# Density and formation energy for crystals of space group R3m

This section collects density and formation energy for 6 crystals of space group R3m. All values are my own rev-vdW-DF2 results from CP2K.

```
crystal     density (g/cm³)  formation energy (eV/atom)
Ge2SnC                  5.6                       0.510
HfSi4Ge2C3              5.3                       0.046
ScInN2                  5.1                      -0.931
ZrSi4Ge2C3              4.3                       0.042
InGe2SbTe5              6.0                      -0.162
GaBiTeSe2               6.7                      -0.303
```

For these crystals, density and formation energy appear unrelated.